**Exercise: density, lattice parameter a and shear modulus for crystals of the CdI2 type**

This exercise uses 8 crystals of the CdI2 type. Their density, lattice parameter a and shear modulus come from calculations with PBEsol in GPAW.

```
crystal	density (g/cm³)	a (Å)	shear modulus (GPa)
BaPb2	8.37	4.90	17
SrPb2	8.22	4.80	15
NaGe2	3.99	4.02	17
SrSi2	3.48	3.97	35
Ta2C	15.17	3.10	150
PtRu2	15.79	2.70	172
IrRu2	16.09	2.68	239
RhRu2	12.56	2.67	203
```

IrRu2 has the highest shear modulus in the table, 239 GPa. The lowest shear modulus belongs to SrPb2, with 15 GPa. The shear modulus and the lattice parameter a mostly move in opposite ways. A crystal with a higher shear modulus usually has a smaller lattice parameter a. The trend fails for BaPb2 and SrPb2. Their shear modulus values are 17 GPa and 15 GPa. Their lattice parameter a values are 4.90 Å and 4.80 Å. The lattice parameter a of BaPb2 is larger, although its shear modulus is higher. Split the table in two. The 3 crystals that contain ruthenium have a mean shear modulus of 205 GPa. The rest have 47 GPa.